**Transverse speed of sound, Young's modulus and volume per atom calculated for crystals that contain sulfur**

Listed below are 12 crystals that contain sulfur together with their transverse speed of sound, Young's modulus and volume per atom. Each value comes from a calculation with PBEsol in VASP.

```
crystal	transverse speed of sound (km/s)	Young's modulus (GPa)	volume per atom (Å³)
NbAg3Te3S (R3m)	1.527	35	29.54
HfTeS (F-43m)	1.665	50	26.66
PdPt3S4 (Fmmm)	1.806	85	18.32
RbAg2PS4 (I-42m)	1.822	38	22.41
YTlTeS (C2/m)	1.927	61	28.45
LiInS2 (P3m1)	2.041	38	22.39
Zn4Te3S (P-43m)	2.168	67	25.59
YAgTeS (Pmm2)	2.217	74	24.53
Ba3SeS2 (P-3m1)	2.304	63	32.81
NaInS2 (R-3m)	2.770	77	20.73
MgGeSnS3 (P3m1)	3.023	99	20.26
Mg2ZnCdS4 (C2/m)	3.256	113	17.65
```

The highest Young's modulus in the table belongs to Mg2ZnCdS4 (113 GPa), and the lowest belongs to NbAg3Te3S (35 GPa). The Young's modulus and the transverse speed of sound mostly move in the same direction. A crystal with a higher Young's modulus usually also has a higher transverse speed of sound. Compare PdPt3S4 and Ba3SeS2: the Young's modulus is higher for PdPt3S4 (85 GPa as opposed to 63 GPa), yet the transverse speed of sound of PdPt3S4 is lower, at 1.806 km/s against 2.304 km/s. Of the crystals in the table, 3 contain silver. Their mean Young's modulus is 49 GPa, while the remaining crystals average 73 GPa.

Whether all of these crystals can be made is not something these calculations can tell. Some of them are known only on paper.